# Effective electron mass, effective hole mass and band gap of crystals that contain zinc

Calculated values of the effective electron mass, effective hole mass and band gap for 11 crystals that contain zinc are summarized below. The calculations used PBEsol+D3(BJ) as implemented in GPAW 26.7.0. All structures used here were relaxed beforehand with PBEsol. The mean atomic mass is given for reference and follows from the formula, not from the calculations.

<table>
<tr><th>crystal</th><th>structure</th><th>electron mass (mₑ)</th><th>mean atomic mass (u)</th><th>hole mass (mₑ)</th><th>band gap (eV)</th></tr>
<tr><td>Zn3HgTe2Se2</td><td>Pmm2</td><td>0.042</td><td>101</td><td>0.09</td><td>0.30</td></tr>
<tr><td>Zn4SeS3</td><td>P-43m</td><td>0.151</td><td>55</td><td>0.32</td><td>1.81</td></tr>
<tr><td>MgZnSe2</td><td>R3m</td><td>0.123</td><td>62</td><td>0.30</td><td>1.55</td></tr>
<tr><td>SrZn2P2</td><td>P-3m1</td><td>0.323</td><td>56</td><td>0.21</td><td>0.72</td></tr>
<tr><td>MgZn2CdS4</td><td>P3m1</td><td>0.171</td><td>49</td><td>0.50</td><td>1.58</td></tr>
<tr><td>MgZn2BeTe4</td><td>P3m1</td><td>0.127</td><td>84</td><td>0.31</td><td>1.63</td></tr>
<tr><td>MgZn2Se3</td><td>P3m1</td><td>0.112</td><td>65</td><td>0.28</td><td>1.44</td></tr>
<tr><td>MgZn2SeS2</td><td>P3m1</td><td>0.158</td><td>50</td><td>0.34</td><td>1.72</td></tr>
<tr><td>MgZn2Te3</td><td>P3m1</td><td>0.102</td><td>90</td><td>0.24</td><td>1.32</td></tr>
<tr><td>Mg3Zn4CdO8</td><td>Pm</td><td>0.199</td><td>36</td><td>0.67</td><td>0.86</td></tr>
<tr><td>Zn4CdSe5</td><td>R3m</td><td>0.083</td><td>77</td><td>0.28</td><td>0.82</td></tr>
</table>

A larger effective hole mass is mostly accompanied by a larger band gap in this set, though not in every case. An example that departs from the trend is Mg3Zn4CdO8. Its effective hole mass of 0.67 mₑ lies above the 0.31 mₑ of MgZn2BeTe4, yet its band gap is smaller: 0.86 eV against 1.63 eV. One more departure from the trend concerns MgZn2CdS4 and Zn4SeS3, where the crystal with the larger effective hole mass, MgZn2CdS4 at 0.50 mₑ against 0.32 mₑ, does not have the expected band gap: its value of 1.58 eV is smaller than the 1.81 eV found for Zn4SeS3. The values of the band gap span a range between Zn3HgTe2Se2, at 0.30 eV, and Zn4SeS3, at 1.81 eV.